**Calculated outward shift of the neighbours, maximum atomic spin moment and defect formation energy for niobium vacancies**

This table covers 9 niobium vacancies and gives outward shift of the neighbours, maximum atomic spin moment and defect formation energy for each. The values come from PBEsol calculations run in the unnamed code.

| crystal | crystal structure | defect | mean outward shift of neighbours (Å) | max. spin moment of an atom (μB) | defect formation energy (eV) |
|---|---|---|---|---|---|
| NbCu3S4 | P-43m | Nb vacancy, cell of 31 atoms | −0.146 | 0.1 | 5.844 |
| Nb2Co9W | R3m | Nb vacancy (site 2 of 2), cell of 35 atoms | −0.089 | 1.1 | 4.905 |
| Nb3CrS6 | P6_322 | Nb vacancy (site 1 of 2), cell of 39 atoms | −0.019 | 2.4 | 4.429 |
| Nb4VS8 | P6_3/mmc | Nb vacancy (site 2 of 2), cell of 25 atoms | 0.017 | 1.2 | 5.418 |
| NbAlCo2 | Heusler | Nb vacancy, cell of 31 atoms | 0.052 | 0.8 | 2.829 |
| Nb2VWO8 | Cmm2 | Nb vacancy (site 2 of 2), cell of 23 atoms | 0.148 | 1.1 | 3.731 |
| Y2TaNbO8 | C2 | Nb vacancy, cell of 47 atoms | 0.190 | 1.1 | 17.066 |
| Li2TaNbO6 | R3 | Nb vacancy, cell of 39 atoms | 0.283 | 0.8 | 17.844 |
| Nb2O5 | – | Nb vacancy (5-fold site), sheet, cell of 27 atoms | 0.540 | 0.6 | 4.627 |

The defect formation energy does not follow the maximum atomic spin moment in any clear way. The crystals that contain oxygen, 4 of them, have a mean defect formation energy of 10.817 eV. For those that do not, it is 4.685 eV. At the top for defect formation energy stands the Nb vacancy in Li2TaNbO6, with 17.844 eV. At the bottom stands the Nb vacancy in NbAlCo2, with 2.829 eV.

The energies are for neutral defects, with atoms exchanged with the pure elements.